I ran AM05 calculations in SIESTA 5.4.2 for 11 crystals that contain oxygen, and the table gives their mean nearest-neighbour distance and band gap. I did not calculate the mean atomic mass. It comes directly from the chemical formula. With AM05, calculated band gaps usually come out smaller than the measured values.

| crystal | structure | mean atomic mass (u) | mean nearest-neighbour distance (Å) | band gap (eV) |
|---|---|---|---|---|
| YAl3O6 | R3 | 27 | 1.91 | 4.92 |
| Li2TiMoO6 | R3 | 25 | 1.88 | 3.11 |
| NaNbO3 | R3c | 33 | 2.01 | 2.52 |
| TiO2 | P4_2/nmc | 27 | 1.89 | 2.42 |
| RbLi2CuO2 | I4mm | 32 | 2.06 | 2.35 |
| CaTiO3 | R3m | 27 | 1.98 | 2.29 |
| Mg3ZnO4 | Pm-3m | 25 | 2.13 | 2.27 |
| ZrTiO4 | I-4m2 | 34 | 1.98 | 2.24 |
| Li2InRhO4 | P-3m1 | 37 | 1.88 | 0.31 |
| Zn4S3O | Pm-3m | 47 | 2.43 | 0.00 |
| Sr2ZrNbS2O4 | I4/m | 49 | 2.29 | 0.00 |

The band gap and the mean atomic mass tend to move in opposite directions in this set. The tendency does not hold for NaNbO3 and Mg3ZnO4. With 2.52 eV against 2.27 eV, NaNbO3 has the larger band gap, but its mean atomic mass, 33 u, is higher than that of Mg3ZnO4, 25 u.